## Crystals that contain antimony: computed degree of spin polarisation near the Fermi level and formation energy

We calculated the degree of spin polarisation near the Fermi level and formation energy of 10 crystals that contain antimony. The method was PBEsol, and the program was VASP 6.6.1. The results are in the table. The mean atomic mass came from the formula alone, not from the calculations.

| crystal | structure | degree of spin polarisation (%) | mean atomic mass (u) | formation energy (eV/atom) |
|---|---|---|---|---|
| V2AgSb3 | P-4m2 | 5.82 | 95.8 | 0.03 |
| FeCo6Sb | P4/mmm | 52.22 | 66.4 | 0.05 |
| Fe2BiSbO6 | R3 | 99.75 | 53.8 | −1.26 |
| MnAuSb | P4/nmm | 14.67 | 124.6 | 0.10 |
| LaSmSb2Te2 | P4mm | 84.74 | 131.3 | −1.19 |
| Li6CoSb2 | P-62m | 48.20 | 38.2 | −0.14 |
| SrVSb2 | I4/mmm | 17.46 | 95.5 | −0.43 |
| Fe3Ag3Sb2 | P4mm | 13.91 | 91.8 | 0.14 |
| TiFeSb | half-Heusler | 64.78 | 75.2 | −0.42 |
| In2Co3Pd3Sb2 | Pmm2 | 31.48 | 96.9 | −0.12 |

Of all the crystals, Fe2BiSbO6 reached the highest degree of spin polarisation near the Fermi level: 99.75 %. V2AgSb3 had the lowest degree of spin polarisation near the Fermi level: 5.82 %. We saw a tendency in the table. Where the degree of spin polarisation near the Fermi level was higher, the formation energy was mostly lower. The tendency failed for FeCo6Sb and SrVSb2. FeCo6Sb had a higher degree of spin polarisation near the Fermi level (52.22 % against 17.46 %). But its formation energy of 0.05 eV/atom was higher than the −0.43 eV/atom of SrVSb2.